### Density of states near the Fermi level and lattice parameter b of crystals of space group Cmm2 that contain tungsten: calculated values

The table lists the density of states near the Fermi level and lattice parameter b of 8 crystals of space group Cmm2 that contain tungsten, calculated with PBE in SIESTA.

```
crystal  DOS within 0.2 eV of the Fermi level (states/eV per atom)  b (Å)
TaW2Mo                                                       0.400   4.57
AlW                                                          0.515   4.44
WMo                                                          0.554   4.50
TaAgW2                                                       0.603   4.51
TaNbW2                                                       0.692   4.61
NbW                                                          0.693   4.59
TaW                                                          0.751   4.63
TiTaW2                                                       1.179   4.59
```

The extremes of lattice parameter b are 4.63 Å for TaW and 4.44 Å for AlW. Crystals with a higher density of states near the Fermi level mostly have a larger lattice parameter b as well.

WMo departs from the tendency relative to TaW2Mo: a higher density of states near the Fermi level (0.554 states/eV per atom against 0.400 states/eV per atom) with a smaller lattice parameter b (4.50 Å against 4.57 Å). The 5 crystals that contain tantalum have a mean lattice parameter b of 4.58 Å. The others average 4.51 Å.